**Crystals that contain nickel: net spin moment per atom and formation energy**

The net spin moment per atom and formation energy of 13 crystals that contain nickel were computed with PBE+U in VASP. The table collects the results.

```
crystal       structure  net moment per atom (μB)  formation energy (eV/atom)
Li2MnNiO3    P2_12_12_1                      0.00                      -1.741
Cs2Ni2Si2O7       P-31m                      0.00                      -2.119
AlInNi2O5      P6_3/mmc                      0.00                      -1.767
Ba2NiMoO6         Fm-3m                      0.00                      -2.519
Ca2NiAs2O8         C2/m                      0.00                      -2.262
Ni5AgF12           Cmmm                      0.06                      -2.175
VNi2SbO6             R3                      0.20                      -1.825
MnNi6Ag6O14         R-3                      0.33                      -0.852
NiCuAgO2           Pnma                      0.40                      -0.449
MgNi11O16          C222                      0.50                      -1.154
MnNiAgO4           Imma                      0.57                      -1.235
Mn2Ni3O8           C2/m                      0.77                      -1.344
GdNi3Si2           Imma                      1.22                      -0.681
```

- Where the formation energy is higher, the net spin moment per atom is usually larger too.
- Compare Li2MnNiO3 and Ni5AgF12. The formation energy is -1.741 eV/atom for Li2MnNiO3 and -2.175 eV/atom for Ni5AgF12. The net spin moment per atom of Li2MnNiO3, 0.00 μB, is nevertheless smaller than that of Ni5AgF12, 0.06 μB.
- A second deviation occurs for MnNi6Ag6O14 and Mn2Ni3O8. Although the formation energy of MnNi6Ag6O14 is higher (-0.852 eV/atom against -1.344 eV/atom), its net spin moment per atom is smaller (0.33 μB against 0.77 μB).